Using RPBE in SIESTA 5.4.2, we calculated the minimum direct gap and effective hole mass of 8 crystals that contain oxygen, which the table below summarizes. The geometries entering these calculations had been relaxed with LDA. No calculation enters the mean atomic mass, which is fixed by the chemical formula.

| crystal | mean atomic mass (u) | minimum direct gap (eV) | hole mass (mₑ) |
|---|---|---|---|
| MgSiO3 (C2/m) | 20.1 | 5.2 | 2.6 |
| Ca2TaAlO6 (I4/m) | 38.4 | 4.2 | 1.9 |
| ScInO3 (R-3) | 41.6 | 3.8 | 1.8 |
| BaCaHf2O6 (Pm) | 63.0 | 3.9 | 1.7 |
| BaCaZr2O6 (Pm) | 45.6 | 3.5 | 1.7 |
| Ge3SnO8 (C2/m) | 38.7 | 1.5 | 1.4 |
| SnPbBi2O6 (R3) | 84.0 | 2.4 | 1.3 |
| BaCaTi2O6 (Pm) | 36.9 | 2.3 | 1.2 |

Values of the minimum direct gap lie between 1.5 eV, for Ge3SnO8, and 5.2 eV, for MgSiO3. The effective hole mass mostly increases together with the minimum direct gap.

The trend does not hold for BaCaHf2O6 and ScInO3. Although the minimum direct gap of BaCaHf2O6 is larger (3.9 eV compared with 3.8 eV), its effective hole mass is smaller, at 1.7 mₑ against 1.8 mₑ. In the series BaCaTi2O6 2.3 eV, BaCaZr2O6 3.5 eV, BaCaHf2O6 3.9 eV, the minimum direct gap rises at each step down the group.